## Table of volume per atom and density for crystals of space group Pmmn

For 9 crystals of space group Pmmn, volume per atom and density were calculated with MACE-MPA-0 using MACE 0.3.16 and are tabulated below. The mean atomic mass column comes from the formula alone.

<table>
<tr><th>crystal</th><th>mean atomic mass (u)</th><th>volume per atom (Å³)</th><th>density (g/cm³)</th></tr>
<tr><td>AlCu</td><td>45.3</td><td>13.61</td><td>5.5</td></tr>
<tr><td>ZrNbC2</td><td>52.0</td><td>12.24</td><td>7.1</td></tr>
<tr><td>Ta2O5</td><td>63.1</td><td>14.20</td><td>7.4</td></tr>
<tr><td>MgHgO2</td><td>64.2</td><td>13.15</td><td>8.1</td></tr>
<tr><td>TiAgPd2</td><td>92.1</td><td>15.85</td><td>9.7</td></tr>
<tr><td>WSiGe</td><td>94.9</td><td>14.36</td><td>11.0</td></tr>
<tr><td>AgRu</td><td>104.5</td><td>15.59</td><td>11.1</td></tr>
<tr><td>Ru3Sb</td><td>106.2</td><td>14.96</td><td>11.8</td></tr>
<tr><td>Au3Pd3Ir4</td><td>167.9</td><td>15.61</td><td>17.9</td></tr>
</table>

Ranking the crystals by density or by mean atomic mass gives the same order throughout.